### Effective electron mass and minimum direct gap of crystals that contain tin

For 11 crystals that contain tin, the table gives the effective electron mass and minimum direct gap as calculated with LDA in GPAW 26.7.0. The crystal structures used here are relaxed beforehand with rev-vdW-DF2. The column for mean atomic mass comes from the formula alone.

```
crystal      structure  mean atomic mass (u)  electron mass (mₑ)  minimum direct gap (eV)
Sn2S3O12           R-3                    31               2.059                      2.6
Zn2Ge3Sn3O8       P4mm                    52               0.664                      1.1
ZnSnO2            Aem2                    54               0.653                      2.0
ZnSn3O4           P4mm                    61               0.564                      1.6
ZnSnSe2          P-6m2                    86               0.478                      0.4
SnPbBr4           C2/m                   108               0.405                      2.0
PtSn2SeS5         P3m1                    75               0.373                      1.1
Ge3SnAsS2Cl         Pm                    64               0.356                      0.6
PtSn3Se8          C2/m                    99               0.329                      0.7
GeSnO2          P4/nmm                    56               0.287                      0.7
MgSnS2           P-6m2                    52               0.226                      0.4
```

Zn2Ge3Sn3O8 and ZnSnO2 show that a similar effective electron mass (0.664 mₑ and 0.653 mₑ) can go with clearly different minimum direct gaps (1.1 eV and 2.0 eV). As a rule, where the effective electron mass is larger, the minimum direct gap is larger too.

The tendency does not hold for Zn2Ge3Sn3O8 and SnPbBr4. With 0.664 mₑ against 0.405 mₑ, Zn2Ge3Sn3O8 has the larger effective electron mass, yet its minimum direct gap (1.1 eV) is smaller than that of SnPbBr4 (2.0 eV). The tendency also fails for ZnSnSe2 and PtSn3Se8. ZnSnSe2 reaches a larger effective electron mass than PtSn3Se8, 0.478 mₑ against 0.329 mₑ, and still ends up with a smaller minimum direct gap: 0.4 eV compared with 0.7 eV. A mean minimum direct gap of 1.6 eV holds for the 5 crystals that contain oxygen, against 0.9 eV for the remaining ones.